Distance to the site's neighbours and maximum atomic spin moment of point defects in crystals that contain silicon

We ran PBEsol calculations in VASP for 11 point defects in crystals that contain silicon. The table shows the resulting distance to the site's neighbours and maximum atomic spin moment.

```
crystal,crystal structure,defect,mean distance to neighbours (Å),max. spin moment of an atom (μB)
Si3GeO8,C2/m,12.5% N,1.84,0.553
MgSiN2,R3m,12.5% C,1.72,0.346
SiO2,C2/c,4.17% N,1.71,0.539
VSi5C6,P-4m2,10% Sb,2.08,0.129
SiGeO4,I-4,"Ga-doped, cell of 30 atoms",1.82,0.149
SiCO4,I4_1md,"As-doped, cell of 24 atoms",1.73,0.264
Si3Ge3N8,P-6,12.5% C,1.84,0.353
ZnSiN2,R3m,"Ge-doped, −1.2% biaxial strain in the (0001) plane, cell of 28 atoms",2.22,0.243
Li2SiO3,Cmc2_1,"Al-doped, cell of 36 atoms",1.76,0.226
Sc2Si2O7,C2/m,"Mn-doped, cell of 33 atoms",2.06,3.635
HfSiC2,R3m,"La-doped, cell of 28 atoms",2.37,0.304
```

Across the table, the maximum atomic spin moment ranges from 0.129 μB for VSi5C6 with 10% Sb to 3.635 μB for Mn-doped Sc2Si2O7. In this set, the distance to the site's neighbours does not follow the maximum atomic spin moment in any clear way.